Results for crystals that contain caesium: volume per atom and density

For this part of the work we calculated the volume per atom and density of 13 crystals that contain caesium, using PBE as implemented in the unnamed plane-wave code, and the results are collected in the table below. We list the mean atomic mass only for reference, since it follows from the chemical formula and not from the calculations.

| crystal | structure | volume per atom (Å³) | mean atomic mass (u) | density (g/cm³) |
|---|---|---|---|---|
| CsTl | wurtzite | 53.5 | 168.6 | 5.24 |
| CsTi2 | CdI2 type | 27.2 | 76.2 | 4.65 |
| CsZn2 | P6/mmm | 35.4 | 87.9 | 4.13 |
| CsB5 | Pmmm | 27.5 | 31.2 | 1.89 |
| Cs2Au | I4/mmm | 60.4 | 154.3 | 4.24 |
| CsSc | Pmma | 56.7 | 88.9 | 2.60 |
| CsSrMg6 | Amm2 | 33.3 | 45.8 | 2.28 |
| CsIn | Cmcm | 55.1 | 123.9 | 3.73 |
| Cs2Au | F-43m | 54.9 | 154.3 | 4.67 |
| Cs5I2 | P6/mmm | 97.7 | 131.2 | 2.23 |
| Cs2Ba | antifluorite | 123.2 | 134.4 | 1.81 |
| CsBr | Pmmm | 41.8 | 106.4 | 4.22 |
| CsZn3 | I4/mmm | 32.1 | 82.3 | 4.25 |

There is a general tendency for the mean atomic mass to be higher where the volume per atom is larger, even if not every crystal follows it. The comparison between Cs5I2 and CsTl runs the other way. Although the volume per atom of Cs5I2 is larger, at 97.7 Å³ against 53.5 Å³, its mean atomic mass is lower, at 131.2 u against 168.6 u. Among these crystals, Cs2Ba has the largest volume per atom, at 123.2 Å³, while CsTi2 has the smallest, at 27.2 Å³.